**Crystals of three elements: maximum atomic spin moment and mean nearest-neighbour distance**

The table lists the maximum atomic spin moment and mean nearest-neighbour distance of 7 crystals of three elements. All values were calculated with PBEsol in VASP.

| crystal | structure | max. spin moment of an atom (μB) | mean nearest-neighbour distance (Å) |
|---|---|---|---|
| Ti2VFe3 | P-3m1 | 0.34 | 2.4728 |
| GaFe2N | P2_1 | 1.61 | 1.9419 |
| CoCu2Pt3 | P3m1 | 1.84 | 2.5763 |
| VCrO4 | Cmmm | 2.25 | 1.8959 |
| Hf3CrN4 | P4/mmm | 2.57 | 2.1340 |
| MnZnO2 | P3m1 | 4.33 | 1.9936 |
| GdZnTl | P6_3/mmc | 6.88 | 2.8797 |

Knowing the mean nearest-neighbour distance of a crystal here says little about its maximum atomic spin moment. GdZnTl has the largest maximum atomic spin moment in the table, at 6.88 μB. Ti2VFe3 has the smallest, at 0.34 μB.